Tantalum vacancies: outward shift of the neighbours and density of states near the Fermi level

This table gives calculated values of outward shift of the neighbours and density of states near the Fermi level for 9 tantalum vacancies. The calculations were done with r2SCAN+D3(BJ) in the unnamed plane-wave code.

| crystal | crystal structure | defect | mean outward shift of neighbours (Å) | DOS within 0.4 eV of the Fermi level (states/eV per atom) |
|---|---|---|---|---|
| TiTaAl2 | P4/mmm | Ta vacancy, cell of 31 atoms | -0.017 | 0.576 |
| Zr2TaGe2 | P4/mbm | Ta vacancy, cell of 39 atoms | -0.010 | 0.477 |
| Ta2CN | P3m1 | Ta vacancy (next to 3 C and 1 N), cell of 35 atoms | 0.163 | 0.389 |
| Ta2WMoS8 | Cm | Ta vacancy (site 1 of 2), cell of 23 atoms | 0.096 | 0.360 |
| Ta2Sn3Se10 | C2/m | Ta vacancy, cell of 29 atoms | 0.027 | 0.275 |
| ZrTa5C6 | P-3m1 | Ta vacancy (site 1 of 3), cell of 47 atoms | 0.065 | 0.246 |
| TaSn2Se4S2 | P3m1 | Ta vacancy, cell of 35 atoms | 0.046 | 0.214 |
| TaMoSeS3 | P3m1 | Ta vacancy, cell of 23 atoms | 0.051 | 0.191 |
| Ta2PdSe3S3 | Cm | Ta vacancy (next to 4 S and 3 Se), cell of 26 atoms | -0.102 | 0.190 |

- In this table, the density of states near the Fermi level and the outward shift of the neighbours show no clear relation to each other.
- The Ta vacancy in TaMoSeS3 and the Ta vacancy in Ta2PdSe3S3 have nearly the same density of states near the Fermi level (0.191 states/eV per atom and 0.190 states/eV per atom), but their outward shift of the neighbours differs clearly: 0.051 Å against -0.102 Å.
- The outward shift of the neighbours ranges from -0.102 Å for the Ta vacancy in Ta2PdSe3S3 up to 0.163 Å for the Ta vacancy in Ta2CN.